Below are 11 crystals that contain indium with their Debye temperature and maximum zone-centre phonon frequency without LO shift. The values were calculated with PBEsol, using VASP. The mean atomic mass in the table is not a calculated result. It follows from the formula.

\begin{tabular}{lrrrr}
\hline
crystal & structure & elastic Debye temperature (K) & mean atomic mass (u) & max. phonon at Γ, no LO shift (cm⁻¹) \\
\hline
In2BP3 & I-4m2 & 361 & 55.56 & 603 \\
Al2In2Sb3P & Pmm2 & 253 & 84.98 & 384 \\
AlIn2As2P & I-4m2 & 295 & 72.91 & 354 \\
AlIn2SbAs2 & I-4m2 & 245 & 88.04 & 324 \\
InAuSb & P4/nmm & 127 & 144.52 & 138 \\
AlIn2P2N & Imm2 & 356 & 55.43 & 460 \\
YGaIn2O6 & P-6m2 & 398 & 48.43 & 682 \\
GaInSe2 & Pmn2\_1 & 224 & 85.62 & 260 \\
NaInTe2 & R-3m & 192 & 98.25 & 162 \\
In4AsP3 & R3m & 279 & 78.39 & 324 \\
GaInS3 & R32 & 300 & 56.14 & 348 \\
\hline
\end{tabular}

The Debye temperature ranges from 127 K for InAuSb to 398 K for YGaIn2O6. In most cases, the crystal with the higher mean atomic mass has the lower Debye temperature. An exception is In2BP3: its mean atomic mass is higher than that of AlIn2P2N (55.56 u against 55.43 u), yet its Debye temperature is higher (361 K against 356 K). Of the crystals, 3 contain antimony. Their mean Debye temperature is 208 K, that of the others 301 K.